The values in this table were calculated, not taken from elsewhere: mean nearest-neighbour distance, density, formation energy and density of states near the Fermi level for 11 crystals that contain nickel, from PBE runs in VASP 6.6.1.

```
crystal,mean nearest-neighbour distance (Å),density (g/cm³),formation energy (eV/atom),DOS within 0.2 eV of the Fermi level (states/eV per atom)
La2VNiO6 (P4/mmm),2.0739,6.833,-2.5826,0.349
FeCo2Ni (P4mm),2.4754,8.683,-0.0095,0.849
Al4NiCu3 (R3),2.4827,5.540,-0.2884,0.261
Al3CoNiCu (P3m1),2.4856,5.886,-0.4829,0.420
Co2NiW3 (P-3m1),2.4977,15.078,0.0837,0.964
LaNi2SiSn (I4mm),2.5379,7.148,-0.6395,0.773
MnFeNiCu (Pmmm),2.5414,8.127,0.0882,0.926
NiCuSn (I4/mmm),2.5627,8.794,-0.1074,0.437
NiPtSe2 (P-3m1),2.5781,9.877,-0.1438,0.670
Ni3Pt5 (Cmm2),2.6266,16.968,-0.0462,1.581
InNi (R-3m),2.6929,8.640,0.0924,0.529
```

There was a general tendency for a higher density to go with a higher density of states near the Fermi level. NiCuSn and LaNi2SiSn did not fit this. The density of NiCuSn was higher (8.794 g/cm³ against 7.148 g/cm³), but its density of states near the Fermi level was lower, 0.437 states/eV per atom against 0.773 states/eV per atom. Ni3Pt5 had the highest density of states near the Fermi level in the table (1.581 states/eV per atom), and Al4NiCu3 had the lowest density of states near the Fermi level (0.261 states/eV per atom).

The calculations did not establish that every crystal here can be made. Several are known only on paper.